**Table of band gap and electron affinity for films with (010) faces that contain sulfur**

The table below gives calculated band gap and electron affinity for 12 films with (010) faces that contain sulfur, obtained with LDA as implemented in VASP 6.6.1. Geometry relaxation was done separately with PBEsol, and the resulting structures were used as they stood.

| crystal | crystal structure | film | band gap (eV) | electron affinity (eV) |
|---|---|---|---|---|
| Pb5SeS4(010) | Immm | 11.9 Å | 1.0 | 3.66 |
| Ge2TeS(010) | Cm | 8.0 Å | 0.7 | 4.32 |
| Ge5Te2Se2S(010) | Cm | 8.0 Å | 0.5 | 4.46 |
| PbSO3(010) | P2_1/m | 10.6 Å | 3.0 | 3.43 |
| Cu2GeS3(010) | Cc | 16.7 Å | 0.4 | 4.88 |
| AlAgSeS(010) | Cc | 8.2 Å | 1.7 | 4.23 |
| LiGaS2(010) | Pna2_1 | 3.9 Å | 3.0 | 3.74 |
| SnS(010) | Pnma | 4.0 Å | 1.1 | 4.21 |
| Ge3TeSeS(010) | Cm | 5.9 Å | 0.5 | 4.47 |
| Pb3SeS2(010) | Immm | 9.0 Å | 0.7 | 3.93 |
| Na2SO4(010) | Fddd | 12.2 Å | 4.3 | 2.47 |
| GePbSeS(010) | Pmn2_1 | 11.5 Å | 0.6 | 3.25 |

- The largest band gap in the table belongs to Na2SO4(010) (4.3 eV), and the smallest to Cu2GeS3(010) (0.4 eV).
- Crystals with a larger electron affinity generally have a smaller band gap, although the pattern is not without exceptions.
- One counter-example is AlAgSeS(010), whose electron affinity of 4.23 eV is larger than the 3.25 eV of GePbSeS(010). Even so, its band gap is larger, at 1.7 eV compared with 0.6 eV.
- The mean band gap is 0.5 eV for the 5 crystals that contain germanium and 2.1 eV for those that do not.